The table below lists the minimum direct gap, electron affinity and ionisation energy of 7 films with (110) faces, calculated with PBEsol in CP2K. The structures used here are those obtained from a relaxation with HSE06.

```
crystal        crystal structure    film  minimum direct gap (eV)  electron affinity (eV)  ionisation energy (eV)
SrGeF6(110)                Fm-3m  11.9 Å                     4.82                    3.18                   8.005
Ba2Sn3O8(110)               C2/m  11.4 Å                     2.05                    2.99                   4.905
Mg2V2O7(110)                C2/m  10.1 Å                     2.96                    4.67                   7.602
Ca2Ge3O8(110)               C2/m  15.4 Å                     3.08                    3.83                   6.862
La2SeNF(110)                C2/m  11.4 Å                     2.04                    2.60                   4.519
LaNbO4(110)                 C2/c   9.8 Å                     4.08                    1.25                   5.239
LaTaO4(110)               Cmc2_1  11.4 Å                     4.08                    1.65                   5.719
```

The highest ionisation energy in the table belongs to SrGeF6(110), at 8.005 eV. The lowest belongs to La2SeNF(110), at 4.519 eV. In most cases, a crystal with a larger minimum direct gap also has a higher ionisation energy. The tendency does not hold for LaNbO4(110) and Mg2V2O7(110). Although the minimum direct gap of LaNbO4(110) is larger (4.08 eV, compared with 2.96 eV), its ionisation energy of 5.239 eV is lower than the 7.602 eV of Mg2V2O7(110). The mean ionisation energy is 5.159 eV among the 3 crystals that contain lanthanum and 6.844 eV among those that do not.